Below you'll find the minimum direct gaps of 19 crystals of three elements. Everything was calculated in GPAW at the HSE06@PBE level. The geometries come from an earlier relaxation with r2SCAN. Just to be clear, the mean atomic mass comes from the formula, not from the calculations.

| crystal | structure | mean atomic mass (u) | minimum direct gap (eV) |
|---|---|---|---|
| LaAsTe | Pnma | 114 | 0.44 |
| AlGaSe3 | C2/m | 67 | 1.08 |
| CdHg5Te6 | P1 | 157 | 1.22 |
| Cd5Se2S3 | Cm | 82 | 1.63 |
| Al5In3P8 | P3m1 | 45 | 2.11 |
| BiSeI | Pnma | 138 | 2.25 |
| Al3AsP2 | Cm | 36 | 2.70 |
| Hf3Ge3N8 | P-6 | 62 | 2.90 |
| SnPbO3 | Amm2 | 75 | 3.99 |
| BiOF | R-3m | 81 | 4.42 |
| Hf2SnO6 | P-3m1 | 64 | 4.83 |
| ZnBe2Br6 | C222 | 63 | 4.87 |
| GaHO2 | Pnnm | 26 | 5.14 |
| SrHfO3 | cubic perovskite | 63 | 5.86 |
| CsReO4 | I4_1/amd | 64 | 5.94 |
| HfSi2O6 | C222 | 37 | 6.98 |
| Li2SiO3 | Cmc2_1 | 15 | 7.50 |
| K2SnF6 | Fm-3m | 35 | 7.93 |
| LiAlO2 | I4_1/amd | 16 | 8.37 |

The largest minimum direct gap in the table belongs to LiAlO2, at 8.37 eV, and the smallest to LaAsTe, at 0.44 eV. Minimum direct gap and mean atomic mass mostly pull in opposite directions in this table.

It doesn't hold for CsReO4 compared with Al3AsP2. Its minimum direct gap is larger (5.94 eV against 2.70 eV), yet its mean atomic mass, at 64 u, is higher than that of Al3AsP2, at 36 u. Likewise, for BiOF and Al5In3P8 the minimum direct gap is larger for BiOF (4.42 eV vs. 2.11 eV), while the mean atomic mass of BiOF is higher, 81 u against 45 u. Of the crystals listed, 9 contain oxygen. Their minimum direct gap averages 5.89 eV, against 2.71 eV for the remaining ones.